Densities for a set of crystals that contain carbon

The densities given here for 14 crystals that contain carbon are calculated values (PBEsol, VASP). Values of the mean atomic mass were obtained from the formula, not from the calculations.

```
crystal      structure  mean atomic mass (u)  density (g/cm³)
Lu6ZnPbC2       P4/mmm                   135             10.8
Ta2AlC        P6_3/mmc                   100             11.8
Mn3In2Re3C2      P-4m2                    98             12.4
ZrHf2C3           P2/m                    81             10.8
Cs3RbPd2C4          Cm                    75              4.5
Ge9Sn4C3          P3m1                    73              5.8
NbCd2C2           Imm2                    68              6.1
TiWCN               Cm                    64             10.8
CdNi3C           Pm-3m                    60              9.0
Ti2Mo2CN          Imm2                    52              7.1
Sc6AlGaC2       P4/mmm                    39              3.7
Ti3CN              R-3                    34              5.0
CaMgSiCO6           R3                    20              2.9
LiInC12         P6/mmm                    19              2.8
```

In general, the mean atomic mass is higher where the density is higher. Compared with Cs3RbPd2C4, CdNi3C has a higher density (9.0 g/cm³ against 4.5 g/cm³) and nevertheless a lower mean atomic mass (60 u against 75 u). Cs3RbPd2C4 is the less dense of the two although its atoms are heavier, because its volume per atom is larger (27.76 Å³ against 11.07 Å³ for CdNi3C). Among the listed crystals, the density is highest for Mn3In2Re3C2 (12.4 g/cm³) and lowest for LiInC12 (2.8 g/cm³).